## Results for crystals of space group P-6: effective electron mass and lattice parameter a

Using VASP 6.6.1 with PBEsol, I obtained the effective electron mass and lattice parameter a of 12 crystals of space group P-6, listed in the table below.

```
crystal    electron mass (mₑ)   a (Å)
Ge3Sn3N8                  0.2  8.4121
Sr6AlInN6                 0.2  7.6630
Hf3Ge3N8                  0.3  8.4994
Ba2MgTe3                  0.4  8.3983
Hf3Si3N8                  0.4  8.2968
Zr3Si3N8                  0.5  8.3356
LaYH6O6                   0.5  6.3647
LuYCl6                    1.0  7.3991
Ti3Si3N8                  1.2  8.0219
La2Br3F3                  1.4  7.0152
LaYCl6                    2.4  7.3561
BaSrH3NO6                 2.7  6.7471
```

There is a general tendency for the effective electron mass to be smaller when the lattice parameter a is larger. This does not hold for Ba2MgTe3 and Sr6AlInN6. Although the lattice parameter a of Ba2MgTe3 is larger (8.3983 Å compared with 7.6630 Å), its effective electron mass of 0.4 mₑ is larger than the 0.2 mₑ of Sr6AlInN6.

For LuYCl6 and LaYCl6 I obtain nearly equal lattice parameters a (7.3991 Å and 7.3561 Å) but distinctly different effective electron masses, namely 1.0 mₑ and 2.4 mₑ. Replacing one element by the elements below it in the same group lowers the effective electron mass at every step, as the series Ti3Si3N8 1.2 mₑ, Zr3Si3N8 0.5 mₑ, Hf3Si3N8 0.4 mₑ shows.